# The minimum direct gap and effective electron mass of crystals that contain mercury from calculations

We use VASP 6.6.1 with r2SCAN to calculate the minimum direct gap and effective electron mass of 15 crystals that contain mercury. The table shows the results.

```json
[
  {"crystal": "Cd3HgTe4", "structure": "R3m", "minimum direct gap (eV)": 0.5, "electron mass (mₑ)": 0.05},
  {"crystal": "Zn2Hg2Se3S", "structure": "Pm", "minimum direct gap (eV)": 0.4, "electron mass (mₑ)": 0.05},
  {"crystal": "Zn2Hg3Se2S3", "structure": "Cm", "minimum direct gap (eV)": 0.4, "electron mass (mₑ)": 0.06},
  {"crystal": "Cd4HgSe5", "structure": "P6_3mc", "minimum direct gap (eV)": 0.5, "electron mass (mₑ)": 0.06},
  {"crystal": "Zn2HgTe3", "structure": "P3m1", "minimum direct gap (eV)": 0.7, "electron mass (mₑ)": 0.06},
  {"crystal": "MgHgTe2", "structure": "P3m1", "minimum direct gap (eV)": 0.6, "electron mass (mₑ)": 0.07},
  {"crystal": "Zn2Hg2SeS3", "structure": "R3m", "minimum direct gap (eV)": 0.6, "electron mass (mₑ)": 0.08},
  {"crystal": "CdHgS2", "structure": "Pca2_1", "minimum direct gap (eV)": 0.7, "electron mass (mₑ)": 0.08},
  {"crystal": "Mg4Hg2SeS5", "structure": "P3m1", "minimum direct gap (eV)": 0.7, "electron mass (mₑ)": 0.16},
  {"crystal": "AlInHgTe2S2", "structure": "C2", "minimum direct gap (eV)": 1.2, "electron mass (mₑ)": 0.18},
  {"crystal": "Zn5HgS6", "structure": "P3m1", "minimum direct gap (eV)": 1.4, "electron mass (mₑ)": 0.20},
  {"crystal": "Mg4HgTe5", "structure": "I-4", "minimum direct gap (eV)": 2.2, "electron mass (mₑ)": 0.22},
  {"crystal": "Ga2HgS4", "structure": "Ama2", "minimum direct gap (eV)": 1.1, "electron mass (mₑ)": 0.24},
  {"crystal": "AgHgAsTe3", "structure": "Cc", "minimum direct gap (eV)": 1.1, "electron mass (mₑ)": 0.34},
  {"crystal": "K2Hg3Ge2S8", "structure": "C2", "minimum direct gap (eV)": 2.4, "electron mass (mₑ)": 0.39}
]
```

Most crystals follow one pattern here: the larger the effective electron mass, the larger the minimum direct gap. Zn2Hg2SeS3 does not follow this trend. Its effective electron mass is larger than that of Zn2HgTe3 (0.08 mₑ against 0.06 mₑ), but its minimum direct gap is smaller (0.6 eV against 0.7 eV). Averaged over the 5 crystals that contain selenium, the minimum direct gap is 0.5 eV. For the remaining crystals, the mean is 1.2 eV.

Whether all of these crystals can be made is a question these calculations do not answer, and some of them exist only on paper.